## Values of density, formation energy and volume per atom for crystals of space group I4/mmm

Calculated density, formation energy and volume per atom are given here for 13 crystals of space group I4/mmm. The method is rev-vdW-DF2, and the program is CP2K 2026.2.

<table>
<tr><th>crystal</th><th>density (g/cm³)</th><th>formation energy (eV/atom)</th><th>volume per atom (Å³)</th></tr>
<tr><td>WN</td><td>13.97</td><td>-0.3184</td><td>11.76</td></tr>
<tr><td>ScAl8Cu4</td><td>4.38</td><td>-0.2717</td><td>15.01</td></tr>
<tr><td>Sr2ZnAs2</td><td>4.04</td><td>-0.8685</td><td>32.12</td></tr>
<tr><td>Ti4CN2</td><td>5.00</td><td>-1.4929</td><td>10.98</td></tr>
<tr><td>Pt2W</td><td>20.35</td><td>-0.2276</td><td>15.61</td></tr>
<tr><td>TaPt2</td><td>19.49</td><td>-0.7839</td><td>16.22</td></tr>
<tr><td>Sr2ZnN2</td><td>4.64</td><td>-0.7433</td><td>19.25</td></tr>
<tr><td>LuAl8Cu4</td><td>5.42</td><td>-0.2830</td><td>15.20</td></tr>
<tr><td>V2W</td><td>11.24</td><td>-0.0474</td><td>14.07</td></tr>
<tr><td>TaW2</td><td>18.44</td><td>-0.1144</td><td>16.47</td></tr>
<tr><td>YAl8Cu4</td><td>4.64</td><td>-0.3109</td><td>15.39</td></tr>
<tr><td>WGe2</td><td>11.64</td><td>0.1570</td><td>15.65</td></tr>
<tr><td>Hf4CN2</td><td>13.36</td><td>-1.5488</td><td>13.39</td></tr>
</table>

The formation energy ranges from -1.5488 eV/atom for Hf4CN2 to 0.1570 eV/atom for WGe2. In this table the formation energy and the density show no clear relation. Split the table by whether the crystals contain nitrogen. The 4 that do have a mean formation energy of -1.0258 eV/atom. The others have a mean of -0.3056 eV/atom.